For 10 crystals that contain oxygen, the volume per atom, Fermi velocity and density were calculated with AM05 using VASP 6.6.1. The results are collected in the following table. Unlike the other columns, the mean atomic mass is not obtained from the calculations but from the composition.

```
crystal,volume per atom (Å³),mean Fermi velocity (×10⁵ m/s),mean atomic mass (u),density (g/cm³)
MgCuO2 (P-6m2),10.9,2.8,29.96,4.59
NbVCO (P3m1),9.8,3.0,42.96,7.25
AlCuO2 (P3m1),11.0,1.1,30.63,4.64
PdRhO2 (R-3m),11.8,5.2,60.33,8.49
VO2 (fluorite),8.6,1.5,27.65,5.32
LaO (rock salt),16.5,7.2,77.45,7.78
Ti2CO (R-3m),9.8,4.8,30.94,5.24
InPbO2 (P4/mmm),16.2,5.0,88.50,9.07
CoNiO2 (R-3m),9.3,2.0,37.41,6.68
CuO (wurtzite),11.1,2.4,39.77,5.97
```

LaO shows the highest Fermi velocity, 7.2 ×10⁵ m/s, whereas AlCuO2 shows the lowest, 1.1 ×10⁵ m/s. There is a general tendency for the Fermi velocity to be higher in crystals whose mean atomic mass is higher. CoNiO2 and MgCuO2 run against this tendency. CoNiO2 has the higher mean atomic mass of the two (37.41 u against 29.96 u), yet its Fermi velocity is lower (2.0 ×10⁵ m/s against 2.8 ×10⁵ m/s). Likewise, CuO does not follow the tendency when set beside Ti2CO. Its mean atomic mass is higher (39.77 u against 30.94 u for Ti2CO), and yet its Fermi velocity (2.4 ×10⁵ m/s) is lower than that of Ti2CO (4.8 ×10⁵ m/s). Of the crystals in the table, 3 contain copper. Their mean Fermi velocity is 2.1 ×10⁵ m/s, while that of the other crystals is 4.1 ×10⁵ m/s.